The table lists 11 point defects in crystals that contain oxygen together with their outward shift of the neighbours and maximum shift of a host atom. All values were calculated with MACE-MPA-0+D3(BJ) in MACE.

```
crystal	crystal structure	defect	mean outward shift of neighbours (Å)	max. shift of a host atom (Å)
Na7Al3O8	P-1	Al vacancy (site 3 of 3), cell of 35 atoms	0.2	0.695
SbOF	Pnma	O vacancy, cell of 23 atoms	0.0	0.428
LuVO4	I4_1/a	O vacancy, cell of 23 atoms	0.0	0.386
Li3AsO4	Pmn2_1	O vacancy (site 1 of 3), cell of 31 atoms	-0.2	0.378
MgZnO2	P3m1	Mg vacancy, −1% biaxial strain in the (0001) plane, cell of 35 atoms	0.2	0.361
LaYAl2O6	Imm2	Y vacancy, cell of 39 atoms	0.3	0.350
CdGeH2O4	Pm	H vacancy (site 2 of 2), cell of 31 atoms	0.1	0.243
ZnCdSn2O6	R3	Cd vacancy, cell of 39 atoms	0.0	0.194
Mg2SiGeO6	R3	Mg vacancy (site 1 of 2), cell of 39 atoms	0.1	0.192
Cd2Sb2O7	Fd-3m	Sb vacancy, cell of 43 atoms	0.1	0.177
Ba2MgWO6	Fm-3m	O vacancy, cell of 29 atoms	0.1	0.163
```

Sorting by the outward shift of the neighbours does not put the maximum shift of a host atom in any clear order. The two quantities appear unrelated here. Look at the column for the maximum shift of a host atom. Its largest entry, 0.695 Å, is that of the Al vacancy in Na7Al3O8. Its smallest entry, 0.163 Å, is that of the O vacancy in Ba2MgWO6. Split the table into two groups. The 3 crystals that contain cadmium have a mean maximum shift of a host atom of 0.205 Å. The others have a mean of 0.369 Å.